Tabulated formation energy and net spin moment per atom of crystals that contain tin

The following table contains calculated values of the formation energy and net spin moment per atom for 17 crystals that contain tin. The calculations were performed in VASP with PBEsol. It should be kept in mind that the mean atomic mass follows from the composition and was not calculated.

\begin{tabular}{lrrr}
\hline
crystal & formation energy (eV/atom) & mean atomic mass (u) & net moment per atom (μB) \\
\hline
KGdSn2O6 (P4/mmm) & -2.157 & 52.98 & 0.700 \\
Cr3SnO8 (C2/m) & -1.883 & 33.56 & 0.500 \\
VSnN2F2 (Pm) & -1.234 & 39.28 & 0.165 \\
DyAuSn (P6\_3mc) & -0.875 & 159.39 & 1.586 \\
Ru2Ge3SnO9 (P4/mmm) & -0.820 & 45.52 & 0.238 \\
LaCeCu2Sn2 (P-3m1) & -0.525 & 107.26 & 0.139 \\
CeCuSn (P6\_3/mmc) & -0.438 & 107.46 & 0.308 \\
CeAlSn (I4\_1md) & -0.410 & 95.27 & 0.338 \\
CoAu2Pd3Sn2 (Pmm2) & -0.211 & 126.19 & 0.180 \\
SrCaCo8Sn4 (I422) & -0.116 & 76.71 & 0.651 \\
FeIr3Sn4 (R3) & -0.034 & 138.42 & 0.165 \\
VSn2 (P6\_422) & 0.064 & 96.12 & 0.162 \\
Fe3Sn (Cu3Au type) & 0.066 & 71.56 & 1.621 \\
Co4AgPdSn2 (R3m) & 0.158 & 85.93 & 0.677 \\
Co4Ag5Sn3 (P3m1) & 0.172 & 94.27 & 0.353 \\
Co5Au4Sn3 (P3m1) & 0.178 & 119.89 & 0.436 \\
CoRu2Sn (Pm-3m) & 0.202 & 94.95 & 0.688 \\
\hline
\end{tabular}

Of the crystals in the table, Fe3Sn has the largest net spin moment per atom, at 1.621 μB, and LaCeCu2Sn2 has the smallest, at 0.139 μB. The values of net spin moment per atom do not follow those of mean atomic mass in any recognizable pattern here.